# Mean nearest-neighbour distance, minimum direct gap and effective electron mass for a set of crystals of space group R3m

For 12 crystals of space group R3m, we calculated the mean nearest-neighbour distance, minimum direct gap and effective electron mass with PBEsol in VASP, and the results are collected in the table below.

```
crystal	mean nearest-neighbour distance (Å)	minimum direct gap (eV)	electron mass (mₑ)
ScGe3H3O6	1.414	2.157	0.80
Mg3CdSiSnO8	1.892	1.848	0.29
CoCuSeO	1.977	0.505	0.47
Ca2Zn3O5	2.009	1.247	0.24
CaZnO2	2.028	1.599	0.26
Ga3B2P5	2.131	0.642	0.42
Zn3CdSe2S2	2.382	1.207	0.11
Mg2Cd5S7	2.489	1.329	0.16
Cd7Se2S5	2.545	0.544	0.09
BaCaCl2F2	2.583	5.615	0.48
NaBiSeS	2.874	1.419	0.19
Pb4Te2SeS	2.891	1.202	0.66
```

The mean nearest-neighbour distance ranges from 1.414 Å for ScGe3H3O6 to 2.891 Å for Pb4Te2SeS. Comparing the mean nearest-neighbour distance with the effective electron mass across the table reveals no clear trend. Although their mean nearest-neighbour distances are almost equal, 2.874 Å for NaBiSeS and 2.891 Å for Pb4Te2SeS, the effective electron masses differ markedly: 0.19 mₑ against 0.66 mₑ. Whether each of these crystals can actually be made is not established by such calculations. Some are known only on paper.